**Calculated Poisson's ratio and longitudinal speed of sound for crystals of space group Cmcm**

The table lists the Poisson's ratio and longitudinal speed of sound of 9 crystals of space group Cmcm, calculated with SevenNet-0 in SevenNet. Only the formula is needed for the mean atomic mass, so it does not depend on the calculations.

| crystal | Poisson's ratio | mean atomic mass (u) | longitudinal speed of sound (km/s) |
|---|---|---|---|
| TiAl2O5 | 0.294 | 22.73 | 9.01 |
| Al2SnO5 | 0.300 | 31.58 | 7.44 |
| TiVO4 | 0.337 | 27.13 | 5.71 |
| Ti2GaFeCo2 | 0.373 | 56.53 | 5.49 |
| LaCN2F | 0.337 | 39.59 | 5.36 |
| ZrHfAl6 | 0.371 | 53.95 | 5.21 |
| MgMoO4 | 0.236 | 30.71 | 5.10 |
| NdCN2F | 0.313 | 40.65 | 4.92 |
| Li2ZnGe | 0.268 | 37.97 | 3.96 |

In most cases, a crystal with a higher Poisson's ratio also has a higher mean atomic mass. The tendency does not hold for TiVO4 and Li2ZnGe: TiVO4 has the higher Poisson's ratio, 0.337 against 0.268, but a lower mean atomic mass, 27.13 u against 37.97 u. The Poisson's ratio ranges from 0.236 for MgMoO4 to 0.373 for Ti2GaFeCo2.

These results say nothing about whether every crystal listed can actually be made. Some are known only on paper.